Listed below are 7 films that contain niobium together with their mean nearest-neighbour distance and surface energy. These quantities were computed at the PET-OMAD-S+D3(BJ) level, and UPET was used for all calculations.

| crystal | crystal structure | film | mean nearest-neighbour distance (Å) | surface energy (J/m²) |
|---|---|---|---|---|
| NaNbSe2(11-20) | P6_3/mmc | 5.3 Å | 2.618 | 1.39 |
| NbAs2(110) | C2/m | 12.4 Å | 2.569 | 2.08 |
| NbAs(110) | I4_1md | 8.5 Å | 2.544 | 2.82 |
| NbP(110) | I4_1md | 7.1 Å | 2.441 | 3.25 |
| LaNbO4(001) | I4_1/a | 8.6 Å | 1.952 | 0.71 |
| YNbO4(010) | C2/c | 11.1 Å | 1.926 | 1.66 |
| ScNbO4(100) | Pmn2_1 | 8.5 Å | 1.894 | 1.53 |

For the crystals in the table, the surface energy gives no clear indication of the mean nearest-neighbour distance. The mean nearest-neighbour distance ranges from 1.894 Å for ScNbO4(100) to 2.618 Å for NaNbSe2(11-20).